**Crystals that contain germanium: computed formation energy and mean nearest-neighbour distance**

For 14 crystals that contain germanium, the formation energy and mean nearest-neighbour distance were calculated with MACE-MPA-0 using MACE 0.3.16. The values are given below. The column with the mean atomic mass is derived from the formula, not from the calculated results.

| crystal | structure | mean atomic mass (u) | formation energy (eV/atom) | mean nearest-neighbour distance (Å) |
|---|---|---|---|---|
| Si6GeSn2C7 | Imm2 | 35.16 | 0.328 | 1.989 |
| WMoGe2 | P-3m1 | 106.26 | 0.091 | 2.598 |
| SiGe3 | C2/m | 61.49 | 0.007 | 2.423 |
| HfFe5Ge2Sn2 | Cm | 84.04 | -0.051 | 2.541 |
| YTlGe2N4 | I-4 | 61.82 | -0.268 | 2.039 |
| NiRuGe2 | Pmc2_1 | 76.26 | -0.282 | 2.434 |
| TiTaGe2 | Pmm2 | 93.52 | -0.287 | 2.695 |
| TaSiGe | F222 | 93.89 | -0.324 | 2.630 |
| NiPtGe2 | Pmc2_1 | 99.76 | -0.384 | 2.434 |
| Zn4GeS6 | Cc | 47.86 | -0.595 | 2.302 |
| HfSi3GeSnN8 | Pm | 40.44 | -0.690 | 1.802 |
| Si3GeO8 | Pmmm | 23.74 | -2.507 | 1.801 |
| Si2GeO6 | C222 | 24.98 | -2.554 | 1.636 |
| Hf3GeO8 | Pmmm | 61.34 | -3.163 | 2.030 |

The smallest mean nearest-neighbour distance is obtained for Si2GeO6 (1.636 Å) and the largest mean nearest-neighbour distance for TiTaGe2 (2.695 Å). A higher mean atomic mass mostly goes together with a larger mean nearest-neighbour distance in this table. Exceptions exist, such as WMoGe2 compared with TiTaGe2. The mean atomic mass of WMoGe2 (106.26 u) is higher than that of TiTaGe2 (93.52 u), but its mean nearest-neighbour distance (2.598 Å) is smaller than 2.695 Å. Whether each of these crystals can be made is not settled by calculations like these, and some exist only on paper.